Computed minimum direct gap and volume per atom, crystals that contain zirconium

The table lists minimum direct gap and volume per atom for 15 crystals that contain zirconium, calculated with PBEsol in the unnamed plane-wave code.

```json
[
  {"crystal": "ZrTiSi2O8", "structure": "Immm", "minimum direct gap (eV)": 1.312, "volume per atom (Å³)": 9.7},
  {"crystal": "ZrGeO4", "structure": "P-4m2", "minimum direct gap (eV)": 1.110, "volume per atom (Å³)": 10.5},
  {"crystal": "ZrHfTi2O8", "structure": "Cmm2", "minimum direct gap (eV)": 2.462, "volume per atom (Å³)": 11.4},
  {"crystal": "Sr2ZrTiO6", "structure": "Amm2", "minimum direct gap (eV)": 3.136, "volume per atom (Å³)": 13.1},
  {"crystal": "Ba3ZrTi2O9", "structure": "Amm2", "minimum direct gap (eV)": 2.235, "volume per atom (Å³)": 13.2},
  {"crystal": "Zr2TiSn3O9", "structure": "Amm2", "minimum direct gap (eV)": 2.280, "volume per atom (Å³)": 13.7},
  {"crystal": "SrZrO3", "structure": "Imma", "minimum direct gap (eV)": 3.668, "volume per atom (Å³)": 13.7},
  {"crystal": "Ba2ZrTiO6", "structure": "Pmm2", "minimum direct gap (eV)": 2.716, "volume per atom (Å³)": 13.7},
  {"crystal": "Zr3N2O3", "structure": "Cmcm", "minimum direct gap (eV)": 2.916, "volume per atom (Å³)": 14.1},
  {"crystal": "PbZrO3", "structure": "P4mm", "minimum direct gap (eV)": 2.589, "volume per atom (Å³)": 14.4},
  {"crystal": "Zr2Pb3O7", "structure": "I4/mmm", "minimum direct gap (eV)": 2.016, "volume per atom (Å³)": 14.9},
  {"crystal": "Ba2ZrPbO6", "structure": "I4/m", "minimum direct gap (eV)": 2.215, "volume per atom (Å³)": 15.0},
  {"crystal": "Sr2ZrO4", "structure": "I4/mmm", "minimum direct gap (eV)": 3.261, "volume per atom (Å³)": 15.2},
  {"crystal": "ZrC", "structure": "zinc blende", "minimum direct gap (eV)": 0.485, "volume per atom (Å³)": 16.1},
  {"crystal": "Cs2ZrI6", "structure": "Fm-3m", "minimum direct gap (eV)": 1.686, "volume per atom (Å³)": 42.6}
]
```

Of all entries, Cs2ZrI6 has the largest volume per atom at 42.6 Å³, while ZrTiSi2O8 has the smallest at 9.7 Å³. The minimum direct gap and the volume per atom show no clear relation in this table.